What follows is a table of band gap, density and effective hole mass for 13 crystals that contain chlorine, computed with optB88-vdW in SIESTA. The mean atomic mass is fixed by the formula, so it is not something the calculations produced.

| crystal | band gap (eV) | mean atomic mass (u) | density (g/cm³) | hole mass (mₑ) |
|---|---|---|---|---|
| Sb2Te2ICl (P3m1) | 0.6 | 110.2 | 5.26 | 0.6 |
| BaCl2 (fluorite) | 5.6 | 69.4 | 3.52 | 1.2 |
| CaCl2 (fluorite) | 5.1 | 37.0 | 2.45 | 0.9 |
| LiCl (rock salt) | 6.4 | 21.2 | 2.07 | 1.4 |
| K2BrCl (C2/m) | 4.6 | 48.4 | 2.43 | 1.6 |
| Ca2ZnCl6 (C2/m) | 4.4 | 39.8 | 2.68 | 1.1 |
| Na4Br3Cl (Pm-3m) | 4.5 | 45.9 | 2.97 | 1.1 |
| PbCl2 (fluorite) | 3.4 | 92.7 | 5.29 | 1.5 |
| Ag3AuCl4 (P-43m) | 0.9 | 82.8 | 5.00 | 0.8 |
| CsGeI2Cl (Pmm2) | 0.8 | 99.0 | 4.32 | 0.1 |
| KCl (rock salt) | 5.3 | 37.3 | 2.03 | 1.6 |
| ZrSnCl6 (P-31m) | 2.4 | 52.8 | 2.93 | 0.7 |
| SrCl2 (fluorite) | 5.3 | 52.8 | 3.08 | 1.1 |

- On the whole, the band gap goes down as the mean atomic mass goes up: where the mean atomic mass is higher, the band gap is mostly smaller.
- An example that does not fit is BaCl2, whose mean atomic mass of 69.4 u is higher than the 39.8 u of Ca2ZnCl6, while its band gap, at 5.6 eV, is larger than the 4.4 eV of Ca2ZnCl6.
- Look at CaCl2 5.1 eV, SrCl2 5.3 eV, BaCl2 5.6 eV, where just one element goes down the periodic table within its group. The band gap increases throughout.
- The band gap ranges from 0.6 eV for Sb2Te2ICl up to 6.4 eV for LiCl.